**Table of band gaps for crystals of space group C222_1 that contain oxygen**

For 11 crystals of space group C222_1 that contain oxygen, the band gaps were calculated with r2SCAN using VASP 6.6.1. The values are given below. The structures used were not relaxed with the present method but had been relaxed earlier with PBEsol. The mean atomic mass in the table is not a result of the calculations but follows directly from the formula.

| crystal | mean atomic mass (u) | band gap (eV) |
|---|---|---|
| Lu3TaO7 | 74.4 | 3.75 |
| La3TaO7 | 64.5 | 4.05 |
| Y3TaO7 | 50.9 | 4.00 |
| SnO2 | 50.2 | 2.72 |
| SrMnO3 | 38.1 | 1.66 |
| Na2ZnSnO4 | 36.8 | 2.23 |
| TaAl3O7 | 34.0 | 3.40 |
| Na2ZnGeO4 | 31.0 | 3.23 |
| LaP3O9 | 28.9 | 5.83 |
| LaN3O9 | 25.0 | 0.98 |
| SiCO4 | 17.3 | 7.26 |

When mean atomic mass is compared with band gap, no clear pattern is found for these crystals. Of all entries, SiCO4 has the largest band gap, at 7.26 eV, while LaN3O9 has the smallest band gap, at 0.98 eV.